**Crystals of space group Amm2 that contain arsenic: density and mean nearest-neighbour distance**

Calculations with LDA in SIESTA were performed for 7 crystals of space group Amm2 that contain arsenic, and the resulting density and mean nearest-neighbour distance are collected in the table below. The mean atomic mass is determined by the formula alone and does not come from the calculations.

```
crystal	mean atomic mass (u)	density (g/cm³)	mean nearest-neighbour distance (Å)
In4AsN3	72.03	6.6	2.22
Ga3InAs4	77.96	5.5	2.46
In4As3P	89.38	5.5	2.58
AlGaIn2Sb3As	95.82	5.4	2.61
AlIn3SbAs3	89.75	5.3	2.56
AlIn3SbAs2P	84.25	5.1	2.52
Ga4As3P	66.83	5.1	2.40
```

A larger mean nearest-neighbour distance tends to go with a higher mean atomic mass in this table. This does not hold for In4As3P and AlIn3SbAs3. The mean nearest-neighbour distance of In4As3P is larger (2.58 Å against 2.56 Å), but its mean atomic mass is lower (89.38 u against 89.75 u). AlGaIn2Sb3As is found to have the largest mean nearest-neighbour distance in the table (2.61 Å), while In4AsN3 has the smallest (2.22 Å).